The table lists formation energy, mean nearest-neighbour distance and density for 15 crystals of space group R3m that contain selenium, calculated with rev-vdW-DF2 in CP2K. Not all of these crystals are necessarily makeable, which these calculations cannot show. Some exist only on paper.

| crystal | formation energy (eV/atom) | mean nearest-neighbour distance (Å) | density (g/cm³) |
|---|---|---|---|
| Zn3Cd2SeS4 | -0.78 | 2.415 | 4.5 |
| Nb2TeSeS2 | -0.95 | 2.561 | 5.8 |
| Al2TeSe | -0.60 | 2.574 | 3.8 |
| Cd7Se5S2 | -0.62 | 2.632 | 5.2 |
| AlGaTeSe2 | -0.50 | 2.650 | 5.3 |
| Ga2TeSe2 | -0.34 | 2.668 | 5.8 |
| ScGaTeSe2 | -0.93 | 2.698 | 5.3 |
| ScSbTeSe2 | -0.94 | 2.825 | 5.5 |
| Zn4SnTe4Se | -0.25 | 2.869 | 6.5 |
| Ge4SnTe4Se | -0.21 | 2.885 | 5.7 |
| BiSbSe3 | -0.30 | 2.913 | 6.6 |
| InSb3Te3Se3 | -0.25 | 2.957 | 6.0 |
| Hg4SnTe4Se | -0.11 | 3.046 | 8.7 |
| CdPb4Te4Se | -0.42 | 3.172 | 7.6 |
| SnPb4Te4Se | -0.43 | 3.225 | 7.5 |

Mean nearest-neighbour distance ranges from 2.415 Å for Zn3Cd2SeS4 to 3.225 Å for SnPb4Te4Se. A higher density tends to go with a larger mean nearest-neighbour distance. Against this tendency, the density of Nb2TeSeS2 exceeds that of ScGaTeSe2 (5.8 g/cm³ against 5.3 g/cm³), while its mean nearest-neighbour distance is smaller: 2.561 Å against 2.698 Å.